This table reports calculated substitution energy and density of states near the Fermi level for 11 point defects in crystals that contain platinum. The calculations were made with PBEsol in Quantum ESPRESSO.

| crystal | crystal structure | defect | substitution energy (eV) | DOS within 0.4 eV of the Fermi level (states/eV per atom) |
|---|---|---|---|---|
| PtRu | P4/mmm | Ir-doped, −1.6% biaxial strain in the (001) plane, cell of 32 atoms | 0.06 | 1.291 |
| Ti3Pt | Pm-3n | Mg-doped, cell of 32 atoms | 1.14 | 1.144 |
| Nb3Pt | Pm-3n | Au-doped, cell of 32 atoms | 1.18 | 1.055 |
| AlPtMo6 | Pm-3 | Ge-doped, cell of 32 atoms | 0.05 | 0.629 |
| PtBi2 | P31m | Sn-doped, cell of 27 atoms | −0.16 | 0.417 |
| InHgPt | P3m1 | Si-doped, cell of 36 atoms | 0.17 | 0.365 |
| PtBiSb | R3 | Pb-doped, cell of 24 atoms | 0.71 | 0.338 |
| Al4CuPt3 | R3 | Ge-doped, cell of 32 atoms | 1.63 | 0.244 |
| NiPtSi | P-62m | As-doped, cell of 27 atoms | 1.25 | 0.243 |
| PdPtGe | Amm2 | Pb-doped, cell of 27 atoms | 2.05 | 0.222 |
| AlPt | P2_13 | Pb-doped, cell of 32 atoms | 2.96 | 0.135 |

The density of states near the Fermi level is highest for Ir-doped PtRu and lowest for Pb-doped AlPt, with values of 1.291 states/eV per atom and 0.135 states/eV per atom. Crystals with a higher substitution energy mostly have a lower density of states near the Fermi level. Compared with Sn-doped PtBi2, Mg-doped Ti3Pt has a higher substitution energy, 1.14 eV against −0.16 eV. Its density of states near the Fermi level, however, is higher: 1.144 states/eV per atom for Mg-doped Ti3Pt and 0.417 states/eV per atom for Sn-doped PtBi2. Another case I found runs against the trend as well. For Au-doped Nb3Pt the substitution energy is 1.18 eV and for Si-doped InHgPt it is 0.17 eV, so Au-doped Nb3Pt has the higher substitution energy. Even so, the density of states near the Fermi level of Au-doped Nb3Pt, 1.055 states/eV per atom, is higher than that of Si-doped InHgPt, 0.365 states/eV per atom. The defects are neutral, and their energies refer to atoms exchanged with the pure elements.